## Calculated energy above the bulk, minimum direct gap and mean nearest-neighbour distance for single layers

The 19 single layers in the table come with their energy above the bulk, minimum direct gap and mean nearest-neighbour distance. These are PBE+D3(BJ) results from GPAW.

```
crystal      energy above the bulk (J/m²)  minimum direct gap (eV)  mean nearest-neighbour distance (Å)
YIO                                  0.30                     3.96                                2.611
CdHgCl4                              0.19                     2.83                                2.663
HfSn3S8                              0.33                     1.31                                2.567
ZrTiI2N2                             0.30                     0.53                                2.338
InBi2SbS6                            0.38                     1.58                                2.562
WMo3S8                               0.53                     1.77                                2.403
In2Se2S                              0.32                     1.01                                2.590
Sb4Te5Se                             0.46                     0.85                                2.986
HgI2                                 0.23                     1.93                                2.845
SbAsTeSe2                            0.45                     0.91                                2.769
PtPBr                                0.39                     2.09                                2.484
Bi2I3Br3                             0.18                     2.72                                2.960
YBi2SbS6                             0.33                     1.61                                2.671
HfS3                                 0.40                     1.14                                2.343
GaIn3S4                              0.29                     2.04                                2.461
Al2TeSe                              0.28                     1.94                                2.551
NbBiC2                               0.51                     1.74                                2.118
SiPbAs2                              0.26                     0.30                                2.460
Tl2Pt4Bi3I3                          0.56                     1.27                                2.766
```

Of all entries, Sb4Te5Se has the largest mean nearest-neighbour distance, 2.986 Å. NbBiC2 has the smallest one, 2.118 Å. We see no clear pattern between energy above the bulk and mean nearest-neighbour distance in this set.